# Change in volume per atom and substitution energy for a set of point defects in crystals that contain tungsten

For 12 point defects in crystals that contain tungsten I computed the change in volume per atom and substitution energy with PET-OMat-S in UPET 0.3.1, and the results are collected in the table below.

| crystal | crystal structure | defect | change in volume (%) | substitution energy (eV) |
|---|---|---|---|---|
| TaWMo | I4mm | Nb-doped, cell of 27 atoms | 0.03 | 0.201 |
| TaW2Si6 | C2/m | V-doped, cell of 45 atoms | -0.79 | -0.042 |
| WS3 | ReO3 type | Mo-doped, cell of 32 atoms | -0.03 | 0.062 |
| TiWC2 | R-3m | Cl-doped, cell of 52 atoms | 2.55 | 0.898 |
| WSi2 | P6_222 | Au-doped, cell of 27 atoms | 2.03 | 1.421 |
| NbAlWC | P-6m2 | B-doped, cell of 32 atoms | 0.40 | -0.197 |
| WMo3N4 | P-3m1 | Bi-doped, cell of 32 atoms | 3.80 | 5.498 |
| Nb3W | Pmmm | Re-doped, −0.8% biaxial strain in the (100) plane, cell of 32 atoms | -0.67 | -0.778 |
| Ta2WMo2C5 | P3m1 | Bi-doped, cell of 40 atoms | 2.47 | 7.680 |
| Co3W | P6_3/mmc | Nb-doped, cell of 24 atoms | 0.74 | -0.350 |
| TaWMoN3 | R3 | Bi-doped, +0.75% biaxial strain in the (0001) plane, cell of 24 atoms | 3.06 | 4.659 |
| NbCrW2P2 | P4mm | Ti-doped, cell of 24 atoms | -0.48 | -0.373 |

Looking at the change in volume per atom, the extremes are Bi-doped WMo3N4 at 3.80 % and V-doped TaW2Si6 at -0.79 %. Crystals with a higher substitution energy tend to have a larger change in volume per atom as well, though the trend is not strict.

The trend breaks for Mo-doped WS3 relative to Nb-doped Co3W, where a higher substitution energy (0.062 eV rather than -0.350 eV) comes with a change in volume per atom that is smaller, namely -0.03 % rather than 0.74 %. V-doped TaW2Si6 versus Ti-doped NbCrW2P2 breaks the pattern too. Although V-doped TaW2Si6 is the one with the higher substitution energy (-0.042 eV, where Ti-doped NbCrW2P2 has -0.373 eV), its change in volume per atom is smaller, with -0.79 % for V-doped TaW2Si6 compared with -0.48 % for Ti-doped NbCrW2P2. Taking only the 4 crystals that contain molybdenum, the average change in volume per atom is 2.34 %, compared with 0.47 % for those that do not. For all of these, the defects are neutral and the energies are referenced to atoms exchanged with the pure elements.